## Gap between filled and empty levels, outward shift of the neighbours and maximum shift of a host atom across point defects in crystals that contain selenium

The numbers below are calculated, not measured. They give gap between filled and empty levels, outward shift of the neighbours and maximum shift of a host atom for 18 point defects in crystals that contain selenium, from PBE+D3(BJ) runs in VASP.

| crystal | crystal structure | defect | gap between filled and empty levels (eV) | mean outward shift of neighbours (Å) | max. shift of a host atom (Å) |
|---|---|---|---|---|---|
| W2Mo2SeS7 | Pm | Se-on-S antisite (site 6 of 7), cell of 24 atoms | 0.79 | 0.03 | 0.031 |
| SnSeS | P3m1 | Se-on-Sn antisite (next to 6 Se), cell of 36 atoms | 0.64 | −0.03 | 0.039 |
| MoSeS | P-6m2 | Se vacancy, cell of 23 atoms | 0.34 | −0.05 | 0.064 |
| W3MoSe2S6 | Cm | S-on-Se antisite (next to 3 W), cell of 36 atoms | 0.83 | −0.01 | 0.037 |
| W3MoSe7S | P3m1 | S-on-Se antisite (site 7 of 7), cell of 36 atoms | 0.77 | −0.04 | 0.036 |
| Sb4Te3Se3 | Pm | Se-on-Sb antisite (next to 4 Se and 2 Te), cell of 40 atoms | 0.00 | 0.04 | 0.237 |
| Al2TeSe | R3m | Al vacancy (next to 1 Al and 3 Te), cell of 27 atoms | 0.00 | −0.66 | 1.055 |
| Bi2Sb2Te3Se3 | R3m | Te vacancy (site 3 of 3), cell of 29 atoms | 0.39 | −0.17 | 0.262 |
| BiSbTeSe2 | R3m | Sb-on-Te antisite, cell of 35 atoms | 0.00 | −0.07 | 0.096 |
| Bi3SbTe5Se | Cm | Bi vacancy (site 2 of 3), cell of 29 atoms | 0.00 | −0.06 | 0.280 |
| WMoSe3S | P3m1 | Se-on-S antisite, cell of 24 atoms | 0.74 | 0.03 | 0.028 |
| Bi2Sb2Se3S3 | R3m | Se-on-Bi antisite (next to 3 S and 3 Se), cell of 30 atoms | 0.00 | −0.09 | 0.307 |
| HfSeS | P2/m | Hf vacancy (next to 4 S and 2 Se), −3% biaxial strain in the (100) plane, cell of 23 atoms | 0.00 | 0.06 | 0.478 |
| Al4Se3S | P3m1 | S vacancy, cell of 31 atoms | 0.71 | −0.17 | 0.170 |
| Ga2In2Se3S | R3m | Se vacancy (site 3 of 3), cell of 31 atoms | 0.47 | −0.27 | 0.274 |
| W3MoSe4S4 | Pmm2 | Se-on-S antisite (site 1 of 2), cell of 24 atoms | 0.79 | 0.03 | 0.027 |
| InSe | P6_3/mmc | In-on-Se antisite, cell of 32 atoms | 0.00 | −0.07 | 0.113 |
| BiSe | P-3m1 | Bi vacancy (site 2 of 3), cell of 35 atoms | 0.00 | 0.07 | 0.261 |

Maximum shift of a host atom and gap between filled and empty levels tend to go opposite ways. Where the maximum shift of a host atom is larger, the gap between filled and empty levels is usually smaller. The trend breaks for the Se vacancy in Ga2In2Se3S and the Sb-on-Te antisite in BiSbTeSe2. Their maximum shifts of a host atom are 0.274 Å and 0.096 Å, their gaps between filled and empty levels 0.47 eV and 0.00 eV. So the Se vacancy in Ga2In2Se3S has the larger maximum shift of a host atom but a larger gap between filled and empty levels. There is a further exception in the Te vacancy in Bi2Sb2Te3Se3 and the In-on-Se antisite in InSe. The Te vacancy in Bi2Sb2Te3Se3 has the larger maximum shift of a host atom (0.262 Å against 0.113 Å), but its gap between filled and empty levels of 0.39 eV is larger than the 0.00 eV of the In-on-Se antisite in InSe. For maximum shift of a host atom, the Al vacancy in Al2TeSe is at the top with 1.055 Å. The Se-on-S antisite in W3MoSe4S4 is at the bottom with 0.027 Å. A similar maximum shift of a host atom doesn't mean a similar gap between filled and empty levels. The Te vacancy in Bi2Sb2Te3Se3 has 0.262 Å and the Bi vacancy in BiSe has 0.261 Å, yet their gaps between filled and empty levels are 0.39 eV and 0.00 eV. The 6 crystals that contain molybdenum have a mean maximum shift of a host atom of 0.037 Å. The others average 0.298 Å.